This entry collects mean nearest-neighbour distance and minimum direct gap of 8 crystals of space group C2 that contain selenium, each obtained with r2SCAN in the unnamed plane-wave code.

| crystal | mean nearest-neighbour distance (Å) | minimum direct gap (eV) |
|---|---|---|
| In2Ag2TeSe3 | 2.648 | 0.42 |
| Hg4GeSnSe8 | 2.530 | 0.70 |
| Ga2Ag2TeSe3 | 2.508 | 0.80 |
| Mg2Cd2Te3Se | 2.691 | 1.97 |
| AlPSe2S2 | 2.149 | 2.13 |
| Al2Ag2SeS3 | 2.351 | 2.32 |
| GaPSe2S2 | 2.152 | 2.35 |
| InPSe2S2 | 2.183 | 2.47 |

Where the mean nearest-neighbour distance is larger, the minimum direct gap is mostly smaller. Compare Mg2Cd2Te3Se with Hg4GeSnSe8: the mean nearest-neighbour distance is 2.691 Å against 2.530 Å, while the minimum direct gap is 1.97 eV against 0.70 eV, so the minimum direct gap of Mg2Cd2Te3Se is larger despite its larger mean nearest-neighbour distance. InPSe2S2 is also an exception: its mean nearest-neighbour distance of 2.183 Å is larger than the 2.149 Å of AlPSe2S2, yet its minimum direct gap of 2.47 eV is larger than that of AlPSe2S2 (2.13 eV). The mean minimum direct gap is 2.32 eV for the 4 crystals that contain sulfur and 0.97 eV for all others.